Mean nearest-neighbour distance and density of crystals of space group Cmmm that contain nitrogen

Here you find calculated mean nearest-neighbour distance and density for 12 crystals of space group Cmmm that contain nitrogen. The method is PBEsol, and the program is VASP. The mean atomic mass is not a calculated result. It follows from the formula.

\begin{tabular}{lrrr}
\hline
crystal & mean atomic mass (u) & mean nearest-neighbour distance (Å) & density (g/cm³) \\
\hline
ScAlN2 & 25 & 1.9394 & 3.246 \\
ScAlIn2N4 & 45 & 2.1836 & 6.588 \\
AlGaIn2N4 & 48 & 2.0863 & 7.139 \\
Hf3NbN4 & 86 & 2.2189 & 12.772 \\
Y3ZrN4 & 52 & 2.3434 & 6.362 \\
ZrRu3N4 & 56 & 2.1161 & 9.330 \\
YZr2InN4 & 55 & 2.3018 & 7.321 \\
InAlN2 & 42 & 2.1127 & 6.697 \\
ZrNb7N8 & 53 & 2.1793 & 8.324 \\
AlGa4InN6 & 42 & 2.0772 & 7.090 \\
Zr3HfC2N2 & 63 & 2.2872 & 8.615 \\
Al7InN8 & 26 & 2.0087 & 4.865 \\
\hline
\end{tabular}

Y3ZrN4 has the largest mean nearest-neighbour distance in the table, with 2.3434 Å. ScAlN2 has the smallest mean nearest-neighbour distance, with 1.9394 Å. As a rule, a larger mean nearest-neighbour distance comes with a higher mean atomic mass. There may be exceptions. The trend is not strict. For Y3ZrN4 the mean nearest-neighbour distance is 2.3434 Å, for Hf3NbN4 it is 2.2189 Å. So Y3ZrN4 has the larger mean nearest-neighbour distance. But the mean atomic mass of Y3ZrN4 (52 u) is lower than that of Hf3NbN4 (86 u).